Point defects in crystals that contain nickel: change in volume per atom, distance to the site's neighbours and density of states near the Fermi level

Listed below are the change in volume per atom, distance to the site's neighbours and density of states near the Fermi level of 14 point defects in crystals that contain nickel. All values were obtained from calculations with PBEsol in the unnamed plane-wave code.

```
crystal     crystal structure                      defect  change in volume (%)  mean distance to neighbours (Å)  DOS within 0.4 eV of the Fermi level (states/eV per atom)
Al7Ni                  I4/mmm                    3.57% Ga                  0.05                             2.83                                                       0.35
NiCuPd4Sn2               Pmmm                    6.25% Pt                  0.11                             2.76                                                       0.38
Al6NiPt3                 P3m1                    4.17% Hg                  1.11                             2.66                                                       0.23
NiPtGe                   Pmmn                    12.5% Cu                  0.64                             2.66                                                       0.45
Ti3NiSi4                   Pm                    6.25% Ge                  0.26                             2.62                                                       0.52
InNi                CsCl type  Zn-doped, cell of 32 atoms                 -1.33                             2.61                                                       0.49
Ni5Pd                    C2/m  Ag-doped, cell of 36 atoms                  1.55                             2.60                                                       1.47
Co2NiMo2               I4/mmm  Zn-doped, cell of 25 atoms                  0.78                             2.59                                                       1.14
NiSi2                fluorite  Sc-doped, cell of 24 atoms                  5.02                             2.59                                                       0.33
FeNi                     R-3m  Pd-doped, cell of 32 atoms                  1.63                             2.54                                                       1.07
AlNi                CsCl type                    12.5% Ga                  0.19                             2.48                                                       0.45
FeNi3              Cu3Au type  Cu-doped, cell of 32 atoms                  0.29                             2.48                                                       0.88
CoNi2S4                spinel  Al-doped, cell of 28 atoms                  3.18                             2.24                                                       0.55
Ni2B                   I4/mcm   C-doped, cell of 24 atoms                 -0.16                             2.11                                                       0.65
```

In this set of crystals, the distance to the site's neighbours shows no clear dependence on the change in volume per atom. The smallest change in volume per atom is obtained for Zn-doped InNi, with -1.33 %, and the largest for Sc-doped NiSi2, with 5.02 %.